Listed below are 11 films with (001) faces. For each, the density of states near the Fermi level and surface energy were obtained by calculation with LDA in VASP.

| crystal | crystal structure | film | DOS within 0.2 eV of the Fermi level (states/eV per atom) | surface energy (J/m²) |
|---|---|---|---|---|
| Ti2Ag(001) | I4/mmm | 11.8 Å | 1.591 | 3.03 |
| CoB(001) | Pnma | 3.9 Å | 1.123 | 3.70 |
| Ta3Nb2(001) | C2/m | 5.1 Å | 1.077 | 2.81 |
| VO2(001) | P4_2/mnm | 4.1 Å | 0.630 | 1.91 |
| WSi2(001) | I4/mmm | 11.7 Å | 0.494 | 2.85 |
| TiSi2(001) | Cmcm | 7.1 Å | 0.452 | 1.97 |
| PtGe(001) | Pnma | 6.0 Å | 0.434 | 1.37 |
| CuS2(001) | Pa-3 | 11.5 Å | 0.431 | 0.40 |
| ZnSb2(001) | Pa-3 | 9.8 Å | 0.340 | 0.41 |
| Ag(001) | fcc | 8.0 Å | 0.263 | 1.28 |
| GdN(001) | rock salt | 7.3 Å | 0.031 | 1.14 |

The density of states near the Fermi level and the surface energy tend to rise together across the table. A counterexample is provided by CuS2(001) and Ag(001). The density of states near the Fermi level is 0.431 states/eV per atom for CuS2(001) and 0.263 states/eV per atom for Ag(001), so that of CuS2(001) is higher. The surface energy is 0.40 J/m² for CuS2(001) and 1.28 J/m² for Ag(001), so that of CuS2(001) is lower. The highest density of states near the Fermi level in the table belongs to Ti2Ag(001), with 1.591 states/eV per atom, and the lowest to GdN(001), with 0.031 states/eV per atom.